Values of defect formation energy and maximum shift of a host atom for nitrogen vacancies

The table lists the defect formation energy and maximum shift of a host atom of 10 nitrogen vacancies, calculated with MACE-MPA-0 in MACE 0.3.16.

| crystal | crystal structure | defect | defect formation energy (eV) | max. shift of a host atom (Å) |
|---|---|---|---|---|
| ZrHfN2 | P4/mmm | N vacancy (next to 4 Hf and 2 Zr), +1% biaxial strain in the (001) plane, cell of 31 atoms | 3.1 | 0.05 |
| ScAl3N4 | Pmm2 | N vacancy (next to 2 Al and 2 Sc), cell of 31 atoms | 4.1 | 0.07 |
| TaMoN2 | P-3m1 | N vacancy, cell of 35 atoms | 2.0 | 0.07 |
| GaAlN2 | P3m1 | N vacancy (site 6 of 6), cell of 47 atoms | 5.5 | 0.08 |
| YSc3Al2N6 | P3m1 | N vacancy (site 5 of 6), cell of 47 atoms | 3.5 | 0.10 |
| Al7GaN8 | Cm | N vacancy (site 2 of 8), cell of 31 atoms | 4.0 | 0.19 |
| MgSnN2 | P3m1 | N vacancy (next to 1 Mg and 3 Sn), −2% biaxial strain in the (0001) plane, cell of 35 atoms | 1.3 | 0.21 |
| Al4PN3 | P3m1 | N vacancy (site 1 of 3), cell of 31 atoms | 4.3 | 0.27 |
| Ge2SiN4 | P2_1/m | N vacancy (site 3 of 4), cell of 27 atoms | 3.5 | 0.34 |
| Al2Ga3InN6 | Cm | N vacancy (site 5 of 6), cell of 35 atoms | 2.9 | 0.36 |

Within this set, the maximum shift of a host atom gives no useful indication of the defect formation energy. The maximum shift of a host atom is largest for the N vacancy in Al2Ga3InN6 and smallest for the N vacancy in ZrHfN2, at 0.36 Å and 0.05 Å respectively.

Energies are for neutral defects. Atoms removed or added are exchanged with the pure elements.